# Calculated band gaps for crystals that contain indium

For 18 crystals that contain indium the table gives band gaps. The numbers were calculated with HSE06, run in VASP 6.6.1. Before these calculations, the structures had been relaxed with PBEsol. The formula alone gives the mean atomic mass. It does not depend on the calculations.

```
crystal	structure	band gap (eV)	mean atomic mass (u)
Al2InAsP2	Imm2	1.9	50.94
InSbTe2S	Cm	0.0	104.77
In3Sb2P	P3m1	0.0	103.16
AlGaIn2As4	Pm	1.1	78.25
Al5Ga2InAs6P2	Pm	2.0	56.29
Nd3InN	Pm-3m	0.0	112.31
GaInO3	R3m	1.9	46.51
YInO3	R32	4.2	50.34
GaIn3P4	Pmm2	1.7	67.26
ScAlInN3	P3m1	2.9	38.13
InTlTe5	I-4	0.8	136.74
Al2InP3	I-4m2	2.3	43.62
In3AgSb2Te2	P-4m2	0.5	118.88
ScAlIn2O6	P4/mmm	0.0	39.76
In5SbAs2P2	R3m	0.0	90.77
Sc2InN3	C2/m	2.7	41.13
AlGa2InSb4	Pmm2	1.0	96.04
GaIn4As4P	I-4m2	0.7	85.97
```

As the band gap goes up, the mean atomic mass mostly goes down. Compare AlGaIn2As4 and ScAlIn2O6. The band gap of AlGaIn2As4 is larger (1.1 eV against 0.0 eV), but its mean atomic mass is higher (78.25 u against 39.76 u).